The following 20 crystals that contain sulfur were calculated with LDA in SIESTA, and the table gives their band gaps. The calculations were performed on structures previously relaxed with r2SCAN. The mean atomic mass requires no calculation beyond the formula of each crystal.

```
crystal    structure  mean atomic mass (u)  band gap (eV)
ZnS         wurtzite                 48.72           2.28
Na3SbS4        I-43m                 39.87           1.81
Zn3HgS4       P6_3mc                 65.62           1.36
BaZrS3          Pnma                 64.95           0.58
ZnAg2SnS4        I-4                 66.01           0.54
Pb4TeSeS2       C2/m                137.44           0.48
Zn5PbS6         P3m1                 60.54           0.48
Cd6Te4SeS         Cm                107.99           0.39
MgPb3S4         R-3m                 96.77           0.31
Cd4TeSeS2         Pm                 90.04           0.28
TiS2          Pca2_1                 37.33           0.27
ZnAg2SnS4      I-42m                 66.01           0.25
MnCu2GeS4     Pmn2_1                 47.86           0.20
Cu2ZnSnS4       Ama2                 54.93           0.00
GaAsTeS2        Imm2                 67.27           0.00
CuGeAsS          R3m                 60.79           0.00
CdHgSeS         P3m1                106.01           0.00
GaSbTeS2        Imm2                 76.64           0.00
GaCuHg2S4       Aem2                 82.84           0.00
Zr2HfS6        P-3m1                 61.48           0.00
```

ZnS and MnCu2GeS4 have nearly the same mean atomic mass (48.72 u and 47.86 u) but clearly different band gaps (2.28 eV and 0.20 eV). No clear dependence of the band gap on the mean atomic mass can be read from the table.